The table lists the volume per atom and density of 14 crystals that contain gallium, calculated with revPBE+D3(BJ) in GPAW 26.7.0. The mean atomic mass in the table is not a result of the calculations but follows directly from the chemical formula.

| crystal | structure | volume per atom (Å³) | mean atomic mass (u) | density (g/cm³) |
|---|---|---|---|---|
| AlGaH6 | Imma | 11.9 | 12.8 | 1.80 |
| GaH3 | Fd-3m | 12.6 | 18.2 | 2.40 |
| Ga2SeS | P-6m2 | 22.5 | 62.6 | 4.63 |
| Al2GaSb3 | P3m1 | 28.5 | 81.5 | 4.75 |
| GaAlSb2 | P3m1 | 28.4 | 85.1 | 4.96 |
| Ga2TeSe | P-6m2 | 26.6 | 86.5 | 5.41 |
| Ga2TeSe | R3m | 26.4 | 86.5 | 5.44 |
| Ga2AsN | P3m1 | 16.9 | 57.1 | 5.60 |
| AlGaBiSb | P3m1 | 29.9 | 106.9 | 5.93 |
| Ga2SbN | P3m1 | 19.0 | 68.8 | 6.02 |
| GaIn3AsN3 | Amm2 | 17.3 | 66.4 | 6.37 |
| GaAs | rock salt | 18.5 | 72.3 | 6.50 |
| AlGaBi2 | P3m1 | 31.5 | 128.7 | 6.78 |
| GaBi | zinc blende | 31.6 | 139.4 | 7.32 |

There is a tendency for a higher mean atomic mass to go with a larger volume per atom. The trend does not hold everywhere. Compared with Al2GaSb3, Ga2TeSe (R3m) has a higher mean atomic mass (86.5 u against 81.5 u), but its volume per atom is smaller (26.4 Å³ against 28.5 Å³). A mean volume per atom of 31.0 Å³ is found for the 3 crystals that contain bismuth, against 20.8 Å³ for all other entries. Of the crystals in the table, GaBi has the largest volume per atom at 31.6 Å³, and AlGaH6 has the smallest, at 11.9 Å³.